The formation energy and mean nearest-neighbour distance given here for 6 crystals of space group R32 were obtained by calculation, with rev-vdW-DF2 as the method and VASP as the code. The mean atomic mass is not a calculated result. It follows directly from the chemical formula.

| crystal | mean atomic mass (u) | formation energy (eV/atom) | mean nearest-neighbour distance (Å) |
|---|---|---|---|
| B3AsN2 | 22.6 | -0.5365 | 1.555 |
| InBN2 | 38.4 | -0.1696 | 1.629 |
| Zn3CO | 44.8 | -0.1767 | 1.952 |
| AlBN2 | 16.5 | -1.0162 | 1.556 |
| B3PN2 | 15.2 | -0.6685 | 1.534 |
| Zn3CS | 48.0 | 0.0735 | 2.125 |

Of the crystals in the table, Zn3CS has the largest mean nearest-neighbour distance, at 2.125 Å, and B3PN2 the smallest mean nearest-neighbour distance, at 1.534 Å. Comparing the columns shows that a higher mean atomic mass mostly accompanies a larger mean nearest-neighbour distance, even if the pattern has exceptions. One exception is AlBN2 compared with B3AsN2. Although the mean nearest-neighbour distance of AlBN2 is larger, at 1.556 Å against 1.555 Å, its mean atomic mass of 16.5 u is lower than the 22.6 u of B3AsN2.